Crystals that contain oxygen, calculated effective electron mass and band gap

Listed below are 10 crystals that contain oxygen together with their effective electron mass and band gap. All values were calculated with LDA using GPAW. All structures had been relaxed beforehand, with rev-vdW-DF2.

| crystal | structure | electron mass (mₑ) | band gap (eV) |
|---|---|---|---|
| SrSn3O4 | Cm | 0.613 | 0.8 |
| HfWO5 | Pmc2_1 | 2.321 | 0.9 |
| Zn2GePbO4 | P4mm | 0.720 | 1.1 |
| TiWO5 | Pmc2_1 | 1.027 | 1.2 |
| ZnGeO2 | Cmc2_1 | 0.350 | 1.2 |
| GeSnO2 | Aem2 | 0.430 | 1.4 |
| MgTi2GeO6 | R3 | 2.407 | 1.6 |
| MgPb3O4 | I4mm | 0.488 | 2.1 |
| Sn2S3O12 | R-3 | 2.059 | 2.6 |
| GeSiO3 | R-3 | 0.963 | 2.8 |

The largest effective electron mass in the table is found for MgTi2GeO6 (2.407 mₑ), the smallest for ZnGeO2 (0.350 mₑ). Between effective electron mass and band gap, no clear connection can be made out for these crystals.